Here the Young's modulus and elastic constant C33 of 7 crystals of three elements are shown. Each value was calculated in SevenNet 0.13.0, with SevenNet-0 as the method.

```
crystal  structure  Young's modulus (GPa)  C33 (GPa)
SrCa6Ge     P4/mmm                  14.57       29.9
InAu2Pd      I-4m2                  37.53      144.8
NbVZn6      P4/mmm                  88.73      145.7
GaCuO2        P3m1                  51.64      150.3
InBP2         P3m1                  59.54      162.9
Ti2WSi2     P4/mbm                 164.72      177.1
Zn5CuO6       P3m1                  91.32      191.0
```

Of all crystals in the table, Zn5CuO6 has the highest elastic constant C33, 191.0 GPa, while SrCa6Ge has the lowest elastic constant C33, 29.9 GPa. A higher Young's modulus mostly goes with a higher elastic constant C33 in this table, but not in every case. An exception to this tendency is formed by NbVZn6 and GaCuO2. The Young's modulus of NbVZn6 is higher (88.73 GPa against 51.64 GPa), yet its elastic constant C33 (145.7 GPa) is lower than that of GaCuO2 (150.3 GPa).